Here we have 15 crystals of space group P3m1. Their densities of states near the Fermi level were computed with PBE, using Quantum ESPRESSO. The structures used here had already been relaxed with PBEsol. Unlike the other columns, the mean atomic mass needs no calculation, since the formula fixes it.

```
crystal     mean atomic mass (u)  DOS within 0.2 eV of the Fermi level (states/eV per atom)
InAu2Pd                   153.79                                                      0.357
SiPbAs2                    96.28                                                      0.286
InNiAg                     93.79                                                      0.490
Co2Ni2GePb                 85.85                                                      0.920
Hf2MoCN2                   82.16                                                      0.373
NiCuRu                     74.44                                                      1.135
SiSn                       73.40                                                      0.142
HfTiC2                     62.59                                                      0.106
Zr2MoCN2                   53.07                                                      0.404
Al6CoRu3                   52.40                                                      0.507
InBP2                      46.89                                                      0.121
SiGe2C                     46.34                                                      0.171
VMoN2                      43.73                                                      0.409
Ti2MoCN2                   38.62                                                      0.455
SiC                        20.05                                                      0.206
```

In this table, the mean atomic mass and the density of states near the Fermi level show no clear relation to each other.